Table of band gap and maximum atomic spin moment for crystals of three elements

For 8 crystals of three elements, we report the band gap and maximum atomic spin moment as obtained from calculations with LDA+U, run in SIESTA 5.4.2. The calculations start from crystal structures that had previously been relaxed with PBEsol.

| crystal | band gap (eV) | max. spin moment of an atom (μB) |
|---|---|---|
| K2NiF4 (I4/mmm) | 4.36 | 1.71 |
| CoCO3 (R-3c) | 1.91 | 2.63 |
| NaCrO2 (C2/m) | 2.46 | 2.73 |
| KCoO2 (P4/nmm) | 1.39 | 2.87 |
| BaMnO3 (P6_3mc) | 1.40 | 2.95 |
| Ca3VSe4 (Pm-3m) | 1.97 | 3.03 |
| MnCO3 (R-3c) | 3.64 | 4.61 |
| MnNiF4 (Cmmm) | 2.51 | 4.62 |

The band gaps do not follow the maximum atomic spin moments in any clear way across this set. Of all entries, K2NiF4 has the largest band gap, at 4.36 eV, while KCoO2 has the smallest band gap, at 1.39 eV.